Computed volume per atom and density for crystals of space group P-43m

The following table summarizes the volume per atom and density of 13 crystals of space group P-43m, as calculated with tblite at the GFN1-xTB level. The mean atomic mass in the table is not a result of the calculations but follows directly from the chemical formula.

```json
[
  {"crystal": "GaB3As4", "volume per atom (Å³)": 15.67, "mean atomic mass (u)": 50.2, "density (g/cm³)": 5.322},
  {"crystal": "Be4Se3S", "volume per atom (Å³)": 16.36, "mean atomic mass (u)": 38.1, "density (g/cm³)": 3.871},
  {"crystal": "Al4As3N", "volume per atom (Å³)": 18.88, "mean atomic mass (u)": 43.3, "density (g/cm³)": 3.811},
  {"crystal": "Al3BAs4", "volume per atom (Å³)": 19.33, "mean atomic mass (u)": 48.9, "density (g/cm³)": 4.203},
  {"crystal": "AlGa3P4", "volume per atom (Å³)": 22.21, "mean atomic mass (u)": 45.0, "density (g/cm³)": 3.365},
  {"crystal": "In3BP4", "volume per atom (Å³)": 22.37, "mean atomic mass (u)": 59.9, "density (g/cm³)": 4.447},
  {"crystal": "Zr3HfSe8", "volume per atom (Å³)": 23.69, "mean atomic mass (u)": 90.3, "density (g/cm³)": 6.332},
  {"crystal": "CuAg3Cl4", "volume per atom (Å³)": 25.62, "mean atomic mass (u)": 66.1, "density (g/cm³)": 4.285},
  {"crystal": "In4AsP3", "volume per atom (Å³)": 26.92, "mean atomic mass (u)": 78.4, "density (g/cm³)": 4.836},
  {"crystal": "Ge5Sn3", "volume per atom (Å³)": 27.10, "mean atomic mass (u)": 89.9, "density (g/cm³)": 5.508},
  {"crystal": "Sn7C", "volume per atom (Å³)": 28.07, "mean atomic mass (u)": 105.4, "density (g/cm³)": 6.234},
  {"crystal": "Si3Sn5", "volume per atom (Å³)": 28.94, "mean atomic mass (u)": 84.7, "density (g/cm³)": 4.862},
  {"crystal": "CuAg3I4", "volume per atom (Å³)": 34.26, "mean atomic mass (u)": 111.8, "density (g/cm³)": 5.422}
]
```

The largest volume per atom in the table is found for CuAg3I4 (34.26 Å³), and the smallest for GaB3As4 (15.67 Å³). On the whole, crystals with a larger volume per atom are found to have a higher mean atomic mass. Contrary to this tendency, Al4As3N has a larger volume per atom than GaB3As4 (18.88 Å³ against 15.67 Å³), while its mean atomic mass is lower (43.3 u against 50.2 u).